# Crystals that contain boron: volume per atom, formation energy and density

Calculated volume per atom, formation energy and density for 13 crystals that contain boron. Method: PET-OMAD-S+D3(BJ). Code: UPET. Mean atomic mass here is a formula value, not an output of the runs.

| crystal | structure | volume per atom (Å³) | mean atomic mass (u) | formation energy (eV/atom) | density (g/cm³) |
|---|---|---|---|---|---|
| GaAg2BTe4 | I-4 | 25.8 | 101 | 0.074 | 6.480 |
| GaAg2BSe4 | I-4 | 20.7 | 77 | -0.186 | 6.138 |
| B3SbAs2 | P3m1 | 14.6 | 51 | 0.154 | 5.755 |
| AlGa3B4Sb4N4 | P-6m2 | 16.0 | 51 | 0.533 | 5.332 |
| GaBPN | R3m | 11.4 | 31 | -0.544 | 4.554 |
| Al2BAs3 | P3m1 | 19.3 | 48 | -0.050 | 4.153 |
| GaB4As2N3 | Cm | 12.8 | 30 | -0.202 | 3.954 |
| AlGaB2P4 | P-42m | 15.2 | 30 | -0.229 | 3.312 |
| BP | zinc blende | 11.3 | 21 | -0.459 | 3.076 |
| AlB3P4 | P-43m | 13.4 | 23 | -0.221 | 2.844 |
| ScAlB10N12 | Imm2 | 9.2 | 15 | -1.105 | 2.625 |
| ScB7N8 | Amm2 | 9.7 | 15 | -1.045 | 2.501 |
| AlB5N6 | Amm2 | 9.8 | 14 | -1.086 | 2.341 |

Sorting by mean atomic mass roughly sorts by formation energy too. A higher mean atomic mass mostly goes with a higher formation energy. Compare GaBPN and AlB3P4. GaBPN has the higher mean atomic mass, 31 u against 23 u. But its formation energy is lower, -0.544 eV/atom against -0.221 eV/atom. Same for GaAg2BTe4 and AlGa3B4Sb4N4. GaAg2BTe4 has the higher mean atomic mass, 101 u against 51 u. Its formation energy of 0.074 eV/atom is still lower than the 0.533 eV/atom of AlGa3B4Sb4N4. Mean formation energy for the 6 crystals that contain gallium: -0.092 eV/atom. For the rest: -0.545 eV/atom. The formation energy of AlGa3B4Sb4N4 is the highest here, 0.533 eV/atom. That of ScAlB10N12 is the lowest, -1.105 eV/atom.